## Calculated lattice parameter c and shear modulus of crystals of space group P2/c

The table lists lattice parameter c and shear modulus for 7 crystals of space group P2/c. All values were calculated with MACE-MPA-0+D3(BJ) in MACE.

| crystal | c (Å) | shear modulus (GPa) |
|---|---|---|
| Hg2TeO4 | 8.45 | 7.81 |
| Mg2SO4 | 8.08 | 25.21 |
| MgCdCl4 | 6.46 | 15.52 |
| ZnSnO3 | 5.48 | 40.82 |
| NbBiO4 | 5.43 | 53.60 |
| YNbO4 | 5.36 | 62.78 |
| YSbO4 | 5.36 | 68.07 |

A larger lattice parameter c mostly goes with a lower shear modulus here. Against this trend, the shear modulus of Mg2SO4 (25.21 GPa) is higher than that of MgCdCl4 (15.52 GPa), even though the lattice parameter c of Mg2SO4 (8.08 Å) is larger than that of MgCdCl4 (6.46 Å). The shear modulus ranges from 7.81 GPa for Hg2TeO4 to 68.07 GPa for YSbO4.